Crystals of space group P6/mmm: calculated elastic constant C44 and volume per atom

For 14 crystals of space group P6/mmm, the elastic constant C44 and volume per atom were calculated with PET-OMAD-S in UPET 0.3.1 and are given in the table.

```
crystal     C44 (GPa)  volume per atom (Å³)
CaMg10Cd           13                 25.42
HfAl3B8            54                  8.84
Ti                 37                 16.45
BaLaSi4            51                 22.60
ZrHfBe10          147                 10.15
BaLaAl2Si2         34                 25.00
NbMoB4            191                  8.84
LuB2              149                 10.92
LaCu5              29                 15.27
LuYCo6B4          121                 10.38
LaHg2              22                 25.12
Mg3ScB8            89                  9.55
ZrB2              223                 10.08
SrZn3Cu2           43                 16.67
```

Crystals with a larger volume per atom tend to have a lower elastic constant C44. Compared with HfAl3B8, LuB2 goes against the tendency. Its volume per atom is larger (10.92 Å³ against 8.84 Å³), but its elastic constant C44 is higher (149 GPa against 54 GPa). The 6 crystals that contain boron have a mean volume per atom of 9.77 Å³. The others have a mean volume per atom of 19.59 Å³.